Results for films with (100) faces: mean nearest-neighbour distance and surface energy

The following table gives the mean nearest-neighbour distance and surface energy of 17 films with (100) faces, as calculated in GPAW 26.7.0 with PBE.

```
crystal         crystal structure    film  mean nearest-neighbour distance (Å)  surface energy (J/m²)
TaAs(100)                  I4_1md   8.7 Å                                 2.58                  2.261
MoAs(100)                    Pnma   9.1 Å                                 2.55                  2.000
Ni2Cu5(100)                  C2/m   7.9 Å                                 2.47                  1.859
CoPtW2P2(100)              Pmn2_1   7.9 Å                                 2.33                  1.837
CoCu(100)                    C2/m  12.3 Å                                 2.45                  1.528
Ti2SiSn(100)               Pmn2_1   3.8 Å                                 2.63                  1.262
SiGeO4(100)                  P2_1   8.8 Å                                 1.65                  1.190
SnO2(100)                  rutile  12.0 Å                                 2.06                  1.081
HfWO4(100)                  I-4m2   6.0 Å                                 1.91                  1.038
TiO2(100)                    C2/m  11.8 Å                                 1.85                  0.688
GaAlAs2(100)                   C2   8.1 Å                                 2.47                  0.630
InAu3(100)                   Pmmn   7.2 Å                                 2.97                  0.606
NbSi2BiO8(100)              I-4m2   3.4 Å                                 1.73                  0.589
AlIn2As3(100)               I-4m2   8.5 Å                                 2.57                  0.519
CrGeTe2(100)                 Pnnm  10.2 Å                                 2.78                  0.302
K2S3(100)                  Cmc2_1  14.7 Å                                 2.53                  0.222
TaNbSe8(100)                 P422  18.0 Å                                 2.59                  0.048
```

At the upper end of the mean nearest-neighbour distance values is InAu3(100), with 2.97 Å. At the lower end is SiGeO4(100), with 1.65 Å. The mean nearest-neighbour distance does not follow the surface energy in any clear way across this set.